Table of band gap and formation energy for crystals that contain mercury

This table gives the band gap and formation energy of 11 crystals that contain mercury. The values come from PBE+D3(BJ) calculations run in ABINIT.

```
crystal    structure  band gap (eV)  formation energy (eV/atom)
HgIBr          P-4m2            0.9                      -0.598
HgPbI4          P3m1            1.2                      -0.742
HgICl          P-4m2            0.7                      -0.612
Mg2CdHgI8         Pm            1.8                      -1.006
MgHgI4        P2_1/m            1.6                      -0.935
CdHg3I8        P-42m            1.2                      -0.647
CdHg3Br8       P-42m            1.5                      -0.723
HgIF           P-4m2            0.6                      -0.932
Hg2PI           P3m1            0.0                      -0.101
HgBiO2          P4mm            0.0                      -0.516
CdHg3Cl8       P-42m            1.8                      -0.779
```

The highest formation energy in the table belongs to Hg2PI, at -0.101 eV/atom. The lowest belongs to Mg2CdHgI8, at -1.006 eV/atom. In most cases, the crystal with the higher formation energy has the smaller band gap. Some pairs break this pattern. Against the trend, the band gap of CdHg3I8 is larger than that of HgIF, at 1.2 eV against 0.6 eV. This holds although the formation energy of CdHg3I8 is higher, at -0.647 eV/atom against -0.932 eV/atom. MgHgI4 and HgIF have nearly the same formation energy, at -0.935 eV/atom and -0.932 eV/atom. Their values of the band gap differ clearly, at 1.6 eV and 0.6 eV.